# Point defects in crystals that contain tungsten: maximum shift of a host atom and outward shift of the neighbours

This table covers 7 point defects in crystals that contain tungsten. Their maximum shift of a host atom and outward shift of the neighbours were calculated with PET-MAD-S 1.6+D3(BJ) using UPET.

| crystal | crystal structure | defect | max. shift of a host atom (Å) | mean outward shift of neighbours (Å) |
|---|---|---|---|---|
| W4Se5S3 | Pm | S-on-W antisite (site 2 of 4), cell of 24 atoms | 0.115 | 0.074 |
| WMo3Se6S2 | P3m1 | Se vacancy (site 4 of 6), cell of 35 atoms | 0.089 | 0.085 |
| WS2 | P6_3/mmc | S vacancy, +2% biaxial strain in the (0001) plane, cell of 23 atoms | 0.081 | 0.037 |
| WMoS4 | R3m | W vacancy, cell of 23 atoms | 0.076 | -0.005 |
| W3MoS8 | P-6m2 | S-on-W antisite (site 2 of 2), cell of 48 atoms | 0.075 | 0.053 |
| W3MoSe7S | P3m1 | S-on-Se antisite (site 7 of 7), cell of 36 atoms | 0.055 | -0.051 |
| WMoSe4 | P-6m2 | W-on-Mo antisite, cell of 24 atoms | 0.013 | -0.005 |

- The outward shift of the neighbours and the maximum shift of a host atom mostly rise together in this table.
- Compared with the S-on-W antisite in W4Se5S3, the Se vacancy in WMo3Se6S2 has a larger outward shift of the neighbours, 0.085 Å against 0.074 Å. Even so, its maximum shift of a host atom of 0.089 Å is smaller than that of the S-on-W antisite in W4Se5S3, 0.115 Å.
- The outward shift of the neighbours ranges from -0.051 Å for the S-on-Se antisite in W3MoSe7S to 0.085 Å for the Se vacancy in WMo3Se6S2.